Here are the band gaps of 16 crystals of two elements, as obtained from LMBJ calculations with VASP. Before these calculations, the structures had been relaxed with r2SCAN. The calculations do not produce the mean atomic mass. It is taken from the formula.

| crystal | structure | mean atomic mass (u) | band gap (eV) |
|---|---|---|---|
| CaO | rock salt | 28 | 5.456 |
| BaO | P6_3/mmc | 77 | 4.132 |
| BaO2 | I4/mmm | 56 | 4.214 |
| In2O3 | C2/m | 56 | 3.121 |
| Lu2O3 | C2/m | 80 | 5.929 |
| CdSe | wurtzite | 96 | 1.990 |
| BeO | wurtzite | 13 | 9.850 |
| SnS | Cmcm | 75 | 0.694 |
| PbSe2 | Pbcn | 122 | 0.680 |
| GeC | P6_3mc | 42 | 2.910 |
| CdO | wurtzite | 64 | 1.768 |
| Al2O3 | C2/m | 20 | 6.775 |
| GaSb | zinc blende | 96 | 0.779 |
| GaSb | wurtzite | 96 | 0.720 |
| Ga2O3 | C2/m | 37 | 4.839 |
| Sc2O3 | C2/m | 28 | 5.197 |

The band gap and the mean atomic mass tend to move in opposite directions in this table. An exception to this is Lu2O3 compared with GeC. Its band gap is larger (5.929 eV against 2.910 eV), and still its mean atomic mass (80 u) is higher than that of GeC (42 u).